Ionisation energy, band gap and mean nearest-neighbour distance across a set of films that contain barium

Each row of the table is one of 11 films that contain barium, and the columns give the ionisation energy, band gap and mean nearest-neighbour distance. These values were obtained by calculation with LDA in GPAW 26.7.0.

```
crystal	crystal structure	film	ionisation energy (eV)	band gap (eV)	mean nearest-neighbour distance (Å)
Ba2PCl(11-20)	R-3m	9.1 Å	3.20	1.01	3.015
BaZn2As2(010)	Pnma	4.2 Å	3.99	0.86	2.539
BaSnS2(010)	P2_1/c	5.9 Å	4.14	1.96	2.650
BaCO3(001)	Pnma	8.9 Å	4.37	3.62	1.552
BaCuP(11-20)	P6_3/mmc	8.2 Å	3.09	0.26	2.516
BaCuTeF(100)	P4/nmm	8.6 Å	3.47	1.30	2.532
BaSnPbO4(001)	–	13 Å, Pb at the surface	5.43	2.40	2.202
Ba2SrS3(001)	–	9 Å, Ba at the surface	3.81	1.77	2.954
BaS(110)	rock salt	4.4 Å	4.20	2.45	2.905
BaSrSnO4(001)	–	13 Å, Sr at the surface	4.89	2.86	2.202
Ba2SnO4(001)	I4/mmm	6.6 Å	3.95	2.48	2.257
```

The highest ionisation energy belongs to BaSnPbO4(001) (5.43 eV), the lowest to BaCuP(11-20) (3.09 eV). In this table, ionisation energy and band gap tend to move in the same direction, with a higher ionisation energy in most cases pairing with a larger band gap.

The trend breaks for BaZn2As2(010) and BaCuTeF(100): BaZn2As2(010) has a higher ionisation energy (3.99 eV, against 3.47 eV for BaCuTeF(100)), but the band gap of BaZn2As2(010) is smaller, at 0.86 eV against 1.30 eV. A close match in ionisation energy does not mean a close match in band gap. With 3.99 eV and 3.95 eV, BaZn2As2(010) and Ba2SnO4(001) are nearly equal in ionisation energy, yet their band gap is 0.86 eV and 2.48 eV.